# Table of mean nearest-neighbour distance and surface energy: films that contain aluminium

The table below lists the mean nearest-neighbour distance and surface energy of 11 films that contain aluminium, all calculated with PET-OMat-S in UPET 0.3.1.

```
crystal,crystal structure,film,mean nearest-neighbour distance (Å),surface energy (J/m²)
CrAl(100),P4/nmm,11.9 Å,2.493,2.371
AlCo(001),P2_13,6.9 Å,2.330,1.951
Al2CoNi(100),P2_1,13.7 Å,2.397,1.827
TaAlCu2(110),P4/mmm,10.1 Å,2.554,1.776
AlGa5N6(10-10),P31m,4.8 Å,1.875,1.751
MgAl2N2(11-20),R-3m,6.1 Å,1.911,1.730
Al3Ni2(0001),P-3m1,9.7 Å,2.423,1.660
AlBPN(11-20),P3m1,4.8 Å,1.691,1.319
TiAl3Cu(11-20),P3m1,8.3 Å,2.585,1.250
MgAl2Si2(11-20),P-3m1,8.1 Å,2.557,0.876
GaAlAs2(010),Cm,8.0 Å,2.464,0.633
```

We see no clear connection between mean nearest-neighbour distance and surface energy across these crystals. For CrAl(100) and GaAlAs2(010) the mean nearest-neighbour distance is almost the same (2.493 Å versus 2.464 Å), yet the surface energy of CrAl(100) is 2.371 J/m² and that of GaAlAs2(010) is 0.633 J/m². The largest mean nearest-neighbour distance in this set belongs to TiAl3Cu(11-20) (2.585 Å). The smallest belongs to AlBPN(11-20) (1.691 Å).